Distance to the site's neighbours, change in volume per atom and substitution energy of point defects in crystals that contain ruthenium

The table below lists the distance to the site's neighbours, change in volume per atom and substitution energy of 18 point defects in crystals that contain ruthenium, all of which I calculated with SevenNet-l3i5 in SevenNet 0.13.0.

```json
[
  {"crystal": "CaRuO3", "crystal structure": "P6_322", "defect": "Y-doped, cell of 30 atoms", "mean distance to neighbours (Å)": 2.2888, "change in volume (%)": -1.187, "substitution energy (eV)": -1.948},
  {"crystal": "Ru", "crystal structure": "fcc", "defect": "V-doped, cell of 27 atoms", "mean distance to neighbours (Å)": 2.7163, "change in volume (%)": -0.545, "substitution energy (eV)": -0.828},
  {"crystal": "RuSi", "crystal structure": "P2_13", "defect": "Rh-doped, cell of 32 atoms", "mean distance to neighbours (Å)": 2.7396, "change in volume (%)": 0.116, "substitution energy (eV)": -0.433},
  {"crystal": "NiPd2RuGe2", "crystal structure": "P-4m2", "defect": "Fe-doped, cell of 24 atoms", "mean distance to neighbours (Å)": 2.4972, "change in volume (%)": -1.356, "substitution energy (eV)": 0.047},
  {"crystal": "Co3RuSi3Ge", "crystal structure": "R3", "defect": "Fe-doped, cell of 32 atoms", "mean distance to neighbours (Å)": 2.5781, "change in volume (%)": -0.906, "substitution energy (eV)": 0.131},
  {"crystal": "NiRuSi", "crystal structure": "Pm", "defect": "Mn-doped, cell of 24 atoms", "mean distance to neighbours (Å)": 2.6374, "change in volume (%)": 0.570, "substitution energy (eV)": 0.241},
  {"crystal": "ZrRuAs", "crystal structure": "P-62m", "defect": "Ti-doped, cell of 27 atoms", "mean distance to neighbours (Å)": 3.0496, "change in volume (%)": -0.906, "substitution energy (eV)": 0.375},
  {"crystal": "CoNi4Ru3", "crystal structure": "P2/m", "defect": "Cu-doped, cell of 32 atoms", "mean distance to neighbours (Å)": 2.5919, "change in volume (%)": 0.250, "substitution energy (eV)": 0.524},
  {"crystal": "TiTaRu2", "crystal structure": "P4/mmm", "defect": "Zr-doped, cell of 32 atoms", "mean distance to neighbours (Å)": 2.7672, "change in volume (%)": 1.577, "substitution energy (eV)": 0.765},
  {"crystal": "AlRu", "crystal structure": "R-3m", "defect": "Ga-doped, −1.5% biaxial strain in the (111) plane, cell of 32 atoms", "mean distance to neighbours (Å)": 2.6040, "change in volume (%)": 0.243, "substitution energy (eV)": 0.830},
  {"crystal": "LaRu2P2", "crystal structure": "I4/mmm", "defect": "Cu-doped, cell of 25 atoms", "mean distance to neighbours (Å)": 2.3838, "change in volume (%)": -0.331, "substitution energy (eV)": 0.919},
  {"crystal": "TaRuSb", "crystal structure": "half-Heusler", "defect": "Mo-doped, cell of 24 atoms", "mean distance to neighbours (Å)": 2.7106, "change in volume (%)": 0.301, "substitution energy (eV)": 1.368},
  {"crystal": "Al2PtRu", "crystal structure": "Heusler", "defect": "Cu-doped, cell of 32 atoms", "mean distance to neighbours (Å)": 2.6265, "change in volume (%)": -0.241, "substitution energy (eV)": 1.939},
  {"crystal": "TiRu", "crystal structure": "CsCl type", "defect": "Mo-doped, cell of 32 atoms", "mean distance to neighbours (Å)": 2.6820, "change in volume (%)": 0.227, "substitution energy (eV)": 1.986},
  {"crystal": "PtRuO4", "crystal structure": "Cmmm", "defect": "Cl-doped, cell of 24 atoms", "mean distance to neighbours (Å)": 2.2348, "change in volume (%)": 3.567, "substitution energy (eV)": 2.497},
  {"crystal": "RuO2", "crystal structure": "rutile", "defect": "N-doped, cell of 24 atoms", "mean distance to neighbours (Å)": 1.9179, "change in volume (%)": 0.329, "substitution energy (eV)": 2.774},
  {"crystal": "Al2CoRu", "crystal structure": "Heusler", "defect": "Cd-doped, cell of 32 atoms", "mean distance to neighbours (Å)": 2.6327, "change in volume (%)": 1.533, "substitution energy (eV)": 2.987},
  {"crystal": "SrCaRu2O6", "crystal structure": "Amm2", "defect": "P-doped, cell of 30 atoms", "mean distance to neighbours (Å)": 2.1325, "change in volume (%)": 3.879, "substitution energy (eV)": 4.251}
]
```

The change in volume per atom ranges from -1.356 % for Fe-doped NiPd2RuGe2 to 3.879 % for P-doped SrCaRu2O6. I see a general tendency for the change in volume per atom to be larger in crystals whose substitution energy is higher. Compare Cu-doped Al2PtRu and Mn-doped NiRuSi. Although the substitution energy of Cu-doped Al2PtRu (1.939 eV) is higher than that of Mn-doped NiRuSi (0.241 eV), the change in volume per atom of Cu-doped Al2PtRu (-0.241 %) is smaller than that of Mn-doped NiRuSi (0.570 %). Among the crystals that contain oxygen, 4 in all, the change in volume per atom averages 1.647 %. The remaining crystals average 0.038 %. All defects here are neutral. Their energies refer to atoms exchanged with the pure elements.